Outward shift of the neighbours, defect formation energy and maximum shift of a host atom of point defects in crystals that contain tin

For 19 point defects in crystals that contain tin, the following table gives the outward shift of the neighbours, defect formation energy and maximum shift of a host atom as calculated with PBEsol in GPAW.

| crystal | crystal structure | defect | mean outward shift of neighbours (Å) | defect formation energy (eV) | max. shift of a host atom (Å) |
|---|---|---|---|---|---|
| Hf2SnS6 | – | S vacancy (next to 3 Hf), sheet, cell of 26 atoms | 0.31 | 2.682 | 0.511 |
| Ge3Sn | P-4m2 | Sn-on-Ge antisite (next to 4 Ge), cell of 32 atoms | 0.13 | -0.162 | 0.133 |
| Si3Ge4Sn | Pmm2 | Sn-on-Ge antisite (next to 2 Si and 2 Sn), cell of 32 atoms | 0.13 | 0.388 | 0.134 |
| Si3SnPbC3 | – | C vacancy (site 1 of 3), sheet, cell of 31 atoms | 0.11 | 2.267 | 0.207 |
| SiGe4Sn | P3m1 | Sn-on-Ge antisite (next to 3 Ge and 1 Sn), cell of 24 atoms | 0.11 | 0.113 | 0.150 |
| Cu3AuSn2Bi2 | P3m1 | Sn-on-Au antisite, cell of 32 atoms | 0.10 | 0.749 | 0.145 |
| SnPbSe2 | P4/mmm | Pb-on-Se antisite (next to 4 Pb and 2 Sn), cell of 32 atoms | 0.07 | 2.369 | 0.074 |
| SnTe | R-3m | Te-on-Sn antisite, +0.75% biaxial strain in the (0001) plane, cell of 32 atoms | 0.06 | 0.620 | 0.059 |
| ZnSnTeC | R3m | Sn-on-Zn antisite, cell of 28 atoms | 0.04 | 1.933 | 0.207 |
| Si7Ge3Sn2 | P3m1 | Ge-on-Si antisite (site 7 of 7), cell of 36 atoms | 0.04 | -0.063 | 0.050 |
| SiGe3Sn2 | P3m1 | Ge-on-Si antisite, cell of 24 atoms | 0.04 | -0.170 | 0.044 |
| Si3Ge2Sn | P3m1 | Ge-on-Si antisite (next to 1 Ge and 3 Sn), cell of 24 atoms | 0.03 | -0.074 | 0.041 |
| PtSnSeS3 | Ima2 | Se-on-S antisite (next to 2 Pt and 1 Sn), cell of 24 atoms | 0.02 | 0.118 | 0.045 |
| Cu2ZnSnS4 | I-4 | S-on-Sn antisite, cell of 32 atoms | -0.01 | 2.913 | 0.217 |
| SiGe2Sn | I-42d | Ge-on-Sn antisite, −3% biaxial strain in the (001) plane, cell of 32 atoms | -0.12 | -0.093 | 0.120 |
| Si4Ge3Sn | P3m1 | Si-on-Sn antisite, cell of 32 atoms | -0.16 | -0.395 | 0.192 |
| Si5Ge4Sn3C4 | P3m1 | Sn vacancy (next to 3 C), cell of 47 atoms | -0.17 | 0.760 | 2.400 |
| Si2GeSn | Pmm2 | Si vacancy (next to 2 Ge and 2 Si), +1.5% biaxial strain in the (001) plane, cell of 31 atoms | -0.35 | 2.641 | 0.511 |
| Sn2SeS3 | Imm2 | Sn vacancy (next to 5 S and 1 Se), cell of 23 atoms | -0.37 | 2.948 | 2.241 |

The defect formation energy ranges from -0.395 eV for the Si-on-Sn antisite in Si4Ge3Sn up to 2.948 eV for the Sn vacancy in Sn2SeS3. The defect formation energy and the maximum shift of a host atom mostly go up together in this table: a higher defect formation energy usually comes with a larger maximum shift of a host atom.

The Te-on-Sn antisite in SnTe goes against this: its defect formation energy is higher than that of the Si-on-Sn antisite in Si4Ge3Sn (0.620 eV against -0.395 eV), yet its maximum shift of a host atom is smaller (0.059 Å against 0.192 Å). The S-on-Sn antisite in Cu2ZnSnS4 and the Sn vacancy in Sn2SeS3 are almost twins in defect formation energy (2.913 eV and 2.948 eV) but not in maximum shift of a host atom, where they reach 0.217 Å and 2.241 Å. If we split the table, the 10 crystals that contain germanium come to a mean defect formation energy of 0.294 eV, against 1.844 eV for all others. These are neutral defects. The energies listed are for atoms exchanged with the pure elements.